# Computed change in volume per atom and distance to the site's neighbours for point defects in crystals that contain osmium

We calculated the change in volume per atom and distance to the site's neighbours of 9 point defects in crystals that contain osmium. The calculations used PET-MAD-S 1.6 and were run in UPET.

```
crystal,crystal structure,defect,change in volume (%),mean distance to neighbours (Å)
YOs2,P6_3/mmc,25% Ca,-0.31,3.1519
ScOs2,P6_3/mmc,"Hf-doped, cell of 36 atoms",0.07,3.0708
ZrOsP,P-62m,11.1% Ta,-0.80,2.9629
AlOs2W,Heusler,"Si-doped, cell of 32 atoms",-0.35,2.6161
OsAsP,Pmn2_1,"Ge-doped, cell of 24 atoms",0.08,2.4929
OsSe2,Pa-3,"S-doped, cell of 24 atoms",-1.01,2.4461
Ba2LiOsO6,Fm-3m,"Bi-doped, cell of 40 atoms",2.99,2.0986
Os3Sn15O14,Cm,"N-doped, cell of 32 atoms",-0.34,2.0275
OsB2,Pmmn,6.25% C,-0.62,1.8239
```

Here the distance to the site's neighbours and the change in volume per atom seem unrelated. Neither tracks the other in a clear way.